# Calculated lattice parameter a and maximum zone-centre phonon frequency without LO shift of crystals of space group P6/mmm that contain silver

For 11 crystals of space group P6/mmm that contain silver, the lattice parameter a and maximum zone-centre phonon frequency without LO shift were calculated with PBEsol, using VASP 6.6.1, and the results are collected in the following table.

| crystal | a (Å) | max. phonon at Γ, no LO shift (cm⁻¹) |
|---|---|---|
| In2Ni3Ag | 5.1405 | 250.3 |
| LaAg2 | 4.7726 | 153.5 |
| InAg | 5.7167 | 181.5 |
| SrGa2Ag3 | 5.7362 | 191.0 |
| SrNi2Ag3 | 5.4520 | 241.5 |
| YAg2 | 4.6927 | 170.5 |
| SrAg5 | 5.6231 | 197.7 |
| LaAl3Ag2 | 5.5629 | 382.5 |
| LaAg3B2 | 5.8304 | 444.8 |
| LiAg2 | 4.6438 | 241.4 |
| Li2Ag | 4.4296 | 408.3 |

The lattice parameter a and the maximum zone-centre phonon frequency without LO shift appear to vary independently of each other in this set. A mean lattice parameter a of 5.6038 Å is obtained for the 3 crystals that contain strontium, and one of 5.0987 Å for the rest.